Calculated band gap and mean nearest-neighbour distance of crystals of space group Cmc2_1

The table below gives the band gap and mean nearest-neighbour distance of 19 crystals of space group Cmc2_1, all calculated with LDA in CP2K.

```
crystal   band gap (eV)  mean nearest-neighbour distance (Å)
GeSnTe4            0.00                                2.790
Ga3AsN2            1.36                                2.038
Cu2SiS3            1.19                                2.152
Ge2N2O             3.33                                1.763
In2S3              1.04                                2.469
MoP2               0.00                                2.254
Ti2N2O             2.08                                1.827
MgZn2O3            1.44                                1.956
GaInS3             1.55                                2.319
Mg3TeSe2           2.22                                2.599
Zn2CdS3            1.60                                2.336
Cd3TeS2            0.82                                2.562
NaSi2N3            4.50                                1.811
ZnCd2S3            1.21                                2.371
AlGa2N3            2.82                                1.893
ZrTe2              0.00                                2.862
ZrGeTe4            0.15                                2.729
Si5Sn              0.26                                2.361
GaIn2N3            0.38                                2.010
```

The mean nearest-neighbour distance hardly differs between Ti2N2O (1.827 Å) and NaSi2N3 (1.811 Å), whereas the band gap does: 2.08 eV for Ti2N2O, 4.50 eV for NaSi2N3. If you compare two crystals, the one with the larger mean nearest-neighbour distance usually has the smaller band gap. Mg3TeSe2 has a larger mean nearest-neighbour distance than GaIn2N3 (2.599 Å against 2.010 Å), but its band gap, 2.22 eV, is larger than that of GaIn2N3, 0.38 eV.